This entry collects the minimum direct gap, volume per atom and Young's modulus of 16 crystals that contain scandium. The values are results of PBEsol calculations performed with VASP.

```
crystal,structure,minimum direct gap (eV),volume per atom (Å³),Young's modulus (GPa)
ScAl2GaN4,P4mm,0.648,9.42,411
Sc2GaN3,Immm,1.641,10.68,318
YScGa2O6,R3,3.590,11.23,192
Sc2InN3,Immm,1.575,11.67,315
YScTaNbO8,P2,3.904,11.98,102
ScIn2N3,Immm,1.314,12.15,266
Y2Sc5InN8,P4/mmm,0.148,12.21,331
Y2ScGaN4,R-3m,1.338,12.26,224
ScGaInBN4,P2/m,1.657,12.76,128
Sc3C2Br,P-3m1,0.451,15.36,175
MgSc4ZnS8,F-43m,0.870,20.63,77
ScAl2InSe6,R3,1.328,22.40,80
ScInAg2S4,P2/m,1.323,22.94,30
ScTlSe2,R-3m,0.923,25.00,73
LaSc2S4Br,P4/mmm,0.678,28.60,42
KScTe2,R-3m,1.226,31.40,50
```

The values of Young's modulus lie between 30 GPa, found for ScInAg2S4, and 411 GPa, found for ScAl2GaN4. A tendency is apparent: the volume per atom is mostly smaller in those crystals where the Young's modulus is higher. An exception is found in Y2Sc5InN8 and YScGa2O6. The Young's modulus of Y2Sc5InN8 is higher (331 GPa against 192 GPa), but its volume per atom, at 12.21 Å³, is larger than that of YScGa2O6, at 11.23 Å³. The 7 crystals that contain nitrogen have a mean Young's modulus of 285 GPa, while the remaining crystals have a mean of 91 GPa.